**Table: distance to the site's neighbours and change in volume per atom of point defects in crystals that contain oxygen**

The 15 point defects in crystals that contain oxygen in the following table were each treated with SevenNet-0+D3(BJ) in SevenNet, and the table shows the calculated distance to the site's neighbours and change in volume per atom.

\begin{tabular}{lrrrr}
\hline
crystal & crystal structure & defect & mean distance to neighbours (Å) & change in volume (\%) \\
\hline
Ba2H3NO6 & P-62m & K-doped, cell of 24 atoms & 2.91 & 0.2 \\
HfGeSn2O8 & Cmm2 & Bi-doped, cell of 24 atoms & 2.23 & 3.7 \\
Li2MnO3 & C2/m & F-doped, cell of 36 atoms & 2.12 & 1.9 \\
LiNbO3 & R3c & Zr-doped, cell of 40 atoms & 2.11 & 0.7 \\
HfSn3O8 & C2/m & 4.17\% N & 2.11 & 0.6 \\
NaLaTi2O6 & I-42m & 25\% Nb & 2.01 & 2.8 \\
KBe2BO3F2 & R32 & Cl-doped, cell of 36 atoms & 1.98 & 5.6 \\
TaNbO5 & Pm & H-doped, cell of 28 atoms & 1.98 & -0.4 \\
Al2Ga2SiO8 & Cm & 12.5\% N & 1.90 & 2.0 \\
TiSi2O6 & C2 & F-doped, cell of 36 atoms & 1.89 & 1.1 \\
Na3VO4 & I-42m & Mo-doped, cell of 32 atoms & 1.84 & 2.1 \\
Al5HO8 & P6\_3mc & Si-doped, cell of 28 atoms & 1.83 & -0.7 \\
Si2GeO6 & C2 & 12.5\% Al & 1.75 & 1.3 \\
Ga3PO7 & R3m & F-doped, cell of 33 atoms & 1.65 & 2.0 \\
NaH3SO5 & Cc & 5\% N & 1.03 & 1.1 \\
\hline
\end{tabular}

Knowing the distance to the site's neighbours of a crystal in this table tells us little about its change in volume per atom.